# Mean nearest-neighbour distance, Young's modulus and bulk modulus of crystals of space group C2/m that contain carbon

This brief covers 19 crystals of space group C2/m that contain carbon. For each, it gives mean nearest-neighbour distance, Young's modulus and bulk modulus. The values come from PBEsol calculations run in the unnamed code.

| crystal | mean nearest-neighbour distance (Å) | Young's modulus (GPa) | bulk modulus (GPa) |
|---|---|---|---|
| Ta2WC3 | 2.195 | 561.26 | 360 |
| ZrTa4C5 | 2.217 | 547.07 | 321 |
| TaNbC2 | 2.218 | 546.97 | 333 |
| HfTa2NbC4 | 2.222 | 535.38 | 314 |
| Zr2Ta5C7 | 2.224 | 532.98 | 312 |
| TiNbCN | 2.150 | 481.93 | 301 |
| Ta6C5 | 2.145 | 462.13 | 289 |
| Ti6C5 | 2.072 | 410.13 | 219 |
| Hf2V2CN3 | 2.068 | 397.53 | 271 |
| Mo6C5 | 2.074 | 320.85 | 221 |
| Hf2Nb4C3 | 2.178 | 265.62 | 202 |
| Ni2BC | 1.772 | 216.61 | 244 |
| Si4C | 2.025 | 177.65 | 117 |
| SrHfC4 | 1.688 | 132.09 | 114 |
| Y2C3N6 | 1.425 | 119.49 | 109 |
| SrScC4 | 1.679 | 108.67 | 88 |
| Zn2CdC3N6 | 1.481 | 84.02 | 113 |
| Mg2ZnC3N6 | 1.468 | 76.17 | 108 |
| ZnCd2C3N6 | 1.498 | 75.04 | 105 |

Sorting by Young's modulus roughly sorts by mean nearest-neighbour distance too. The crystals with a higher Young's modulus mostly show a larger mean nearest-neighbour distance. Ta2WC3 goes against this trend. Its Young's modulus is higher than that of Zr2Ta5C7, 561.26 GPa against 532.98 GPa. Yet its mean nearest-neighbour distance is smaller, 2.195 Å against 2.224 Å. Zr2Ta5C7 has the largest mean nearest-neighbour distance in the table: 2.224 Å. Y2C3N6 has the smallest: 1.425 Å.